Calculations with MACE-MPA-0, carried out in MACE, provided the defect formation energy, outward shift of the neighbours and maximum shift of a host atom of the 14 point defects in crystals that contain phosphorus given in the table.

```
crystal      crystal structure                                               defect  defect formation energy (eV)  mean outward shift of neighbours (Å)  max. shift of a host atom (Å)
Al4SbAs2P                 P3m1           As vacancy (site 1 of 2), cell of 31 atoms                           3.1                                 -0.47                           1.62
Al4As3P                   Amm2  Al vacancy (next to 3 As and 1 P), cell of 63 atoms                           3.4                                 -0.22                           0.29
BP                 zinc blende                          B vacancy, cell of 31 atoms                           2.3                                 -0.11                           0.11
GaAlP2                    P3m1                   P-on-Al antisite, cell of 36 atoms                           2.5                                 -0.08                           0.11
Al2Ga4As3P3               P3m1     P-on-As antisite (site 3 of 3), cell of 36 atoms                          -0.3                                 -0.08                           0.10
Al6As5P                   P3m1     P-on-As antisite (site 4 of 5), cell of 36 atoms                          -0.3                                 -0.07                           0.08
AlP                zinc blende                   P-on-Al antisite, cell of 54 atoms                           1.6                                 -0.06                           0.06
Al4Ga4AsP7                P3m1    Ga-on-Al antisite (site 1 of 4), cell of 48 atoms                           0.4                                  0.00                           0.01
Al2GaAsP2                 Imm2                   As-on-P antisite, cell of 30 atoms                           0.3                                  0.07                           0.07
In4AsP3                   Amm2     In-on-P antisite (site 2 of 2), cell of 32 atoms                           1.6                                  0.16                           0.18
AlIn3P4                  P-43m                   In-on-P antisite, cell of 32 atoms                           2.1                                  0.19                           0.32
Al2AsP                    R-3m                   Al-on-P antisite, cell of 52 atoms                           1.7                                  0.21                           0.21
Mg2CdPI2Cl              P4/mmm                   Cd-on-P antisite, cell of 28 atoms                           0.6                                  0.32                           0.39
In2PN                      R3m   In vacancy (next to 3 N and 1 P), cell of 27 atoms                           2.6                                  0.33                           0.50
```

No clear relation between the outward shift of the neighbours and the defect formation energy is apparent in this table. Among the crystals in the table, 3 contain indium. Their mean outward shift of the neighbours is 0.23 Å, while that of the others is -0.04 Å. Of the crystals listed, the In vacancy in In2PN has the largest outward shift of the neighbours (0.33 Å) and the As vacancy in Al4SbAs2P the smallest outward shift of the neighbours (-0.47 Å).